This file holds band gaps for 16 crystals of 5 elements. The values come from r2SCAN calculations run in GPAW. The structures used here come from an earlier relaxation with PBE. The mean atomic mass is not a calculated result. It follows from the formula.

| crystal | band gap (eV) | mean atomic mass (u) |
|---|---|---|
| NaH6SeO6F (R3) | 3.716 | 15 |
| NaTeH6O6F (R3) | 4.089 | 18 |
| ScAlGaBN4 (Aem2) | 3.247 | 26 |
| MgZnSiGeO6 (R3) | 4.046 | 29 |
| NaLiNbPS6 (R3) | 0.845 | 35 |
| AlGaInBN4 (Pm) | 1.814 | 35 |
| NaLiTaNbO6 (R3) | 3.631 | 40 |
| Li4NbBi2SbO12 (Imm2) | 0.926 | 43 |
| MgZnCdS2O (Cmc2_1) | 1.645 | 47 |
| LiTaNbAgO6 (R3) | 2.572 | 48 |
| BaCaYTaO6 (F-43m) | 3.894 | 54 |
| AlGa2InAs2N2 (Pm) | 0.000 | 57 |
| MgZnCd2Se2S2 (Fmm2) | 1.743 | 67 |
| Al2Ga3Sb2As2P (Cm) | 0.754 | 69 |
| BaCaAl4Si2Pb2 (P3m1) | 0.000 | 76 |
| Ni2PtRuSi2Ge2 (Pm) | 0.000 | 77 |

Mean band gap: 3.065 eV for the 8 crystals that contain oxygen, 1.050 eV for the others. The table shows a trend. Where the mean atomic mass is higher, the band gap is mostly smaller. Compare BaCaYTaO6 and NaLiNbPS6. BaCaYTaO6 has the higher mean atomic mass, 54 u against 35 u. But its band gap is larger, 3.894 eV against 0.845 eV.